Using VASP 6.6.1 with r2SCAN+rVV10, we calculated the minimum direct gap, ionisation energy and electron affinity of 13 films that contain arsenic, and the results are collected in the table. All crystal structures had been relaxed with r2SCAN before these calculations.

| crystal | crystal structure | film | minimum direct gap (eV) | ionisation energy (eV) | electron affinity (eV) |
|---|---|---|---|---|---|
| RuAs4(010) | P2_1/c | 10.2 Å | 0.313 | 4.978 | 4.770 |
| Ga2AsN(11-20) | R3m | 3.6 Å | 2.550 | 5.710 | 3.348 |
| MgSiAs2(110) | I-42d | 4.2 Å | 1.512 | 5.642 | 4.234 |
| Al3SbAs2(11-20) | P3m1 | 6.2 Å | 0.446 | 5.370 | 4.967 |
| In3As2P(100) | I-4m2 | 8.5 Å | 1.231 | 5.232 | 4.001 |
| Al2SbAs(11-20) | R3m | 4.2 Å | 2.168 | 5.667 | 3.652 |
| GaAlAs2(11-20) | R3m | 4.0 Å | 2.256 | 5.714 | 3.651 |
| AlInAs2(11-20) | R3m | 8.4 Å | 1.668 | 5.456 | 3.929 |
| BeSnAs2(110) | I-42d | 4.0 Å | 1.430 | 5.380 | 4.357 |
| InAs(10-10) | wurtzite | 3.7 Å | 1.701 | 5.279 | 3.589 |
| AlInAsP(100) | Pmn2_1 | 10.2 Å | 1.399 | 5.608 | 4.208 |
| In2AsP(11-20) | P3m1 | 4.2 Å | 2.163 | 5.681 | 3.518 |
| BaRu2As2(101) | I4/mmm | 3.9 Å | 0.224 | 4.338 | 4.168 |

In general, a higher ionisation energy goes with a larger minimum direct gap in this table. Consider AlInAsP(100) and InAs(10-10). Although the ionisation energy of AlInAsP(100) is higher (5.608 eV against 5.279 eV), its minimum direct gap is smaller: 1.399 eV against 1.701 eV. Close in ionisation energy, at 5.370 eV and 5.380 eV, the crystals Al3SbAs2(11-20) and BeSnAs2(110) still differ markedly in minimum direct gap, with 0.446 eV and 1.430 eV. At 2.550 eV, the minimum direct gap of Ga2AsN(11-20) is the largest listed. BaRu2As2(101) sits at the other end with 0.224 eV.